**Maximum atomic spin moments of crystals of three elements**

Here we look at 12 crystals of three elements. Their maximum atomic spin moments were calculated in SIESTA 5.4.2 with LDA, and the table below shows the results. The structures entering these calculations come from an earlier relaxation with r2SCAN. Keep in mind that the mean atomic mass needs no calculation at all: the formula alone determines it.

| crystal | max. spin moment of an atom (μB) | mean atomic mass (u) |
|---|---|---|
| Ga4Co3Ir (Im-3m) | 0.0 | 81 |
| V6AlSn (Pm-3) | 0.0 | 56 |
| Ti3VO8 (C222) | 0.8 | 27 |
| Zr3VN4 (Pm-3m) | 1.5 | 48 |
| Ba2NiF6 (I4/mmm) | 1.7 | 50 |
| AlFe6Si (R-3m) | 2.5 | 49 |
| InFe6Si (R-3m) | 2.5 | 60 |
| GaFe6Si (R-3m) | 2.5 | 54 |
| KCrS2 (R-3m) | 2.9 | 39 |
| MnNi6Pt5 (P4/mmm) | 3.3 | 115 |
| Ca2Mn2O5 (Pbam) | 3.4 | 30 |
| Cs2MnSe2 (Ibam) | 4.5 | 96 |

The 3 crystals that contain manganese have a mean maximum atomic spin moment of 3.7 μB, while the others average 1.6 μB. The maximum atomic spin moment and the mean atomic mass do not appear to be related in any clear way for these crystals.